# Record of minimum optical phonon frequency and maximum zone-centre phonon frequency without LO shift for crystals of space group P-6m2

The table below lists the minimum optical phonon frequency and maximum zone-centre phonon frequency without LO shift of 14 crystals of space group P-6m2, all calculated with PET-MAD-S 1.6 in UPET.

| crystal | min. optical phonon at Γ (cm⁻¹) | max. phonon at Γ, no LO shift (cm⁻¹) |
|---|---|---|
| Na2BrN | 38.8 | 1455.3 |
| HfGaN2F | 121.8 | 859.0 |
| Li2VAgO4 | -139.3 | 791.0 |
| HfTi5N6 | 86.2 | 710.2 |
| TaMoN2 | 112.7 | 653.7 |
| W2Mo3N5 | 44.8 | 516.3 |
| La2ZrS2N2 | 28.4 | 485.6 |
| HfGaP2F | 43.6 | 423.9 |
| La2ZnP2Te | 32.5 | 418.8 |
| Cs4SnPBr3 | -69.2 | 336.1 |
| Hf2Pb2P3Cl3 | -78.0 | 321.0 |
| GaIr2Sb | 77.3 | 189.4 |
| Cd2IBr3 | -34.3 | 186.3 |
| Pd2TeSe | 73.3 | 164.6 |

No clear relation between the minimum optical phonon frequency and the maximum zone-centre phonon frequency without LO shift was seen in this table. The 6 crystals that contain nitrogen had a mean maximum zone-centre phonon frequency without LO shift of 780.0 cm⁻¹. The others had a mean of 353.9 cm⁻¹.

The phonon table listed an imaginary mode as a negative frequency. Such a mode meant that the structure was not stable in this form.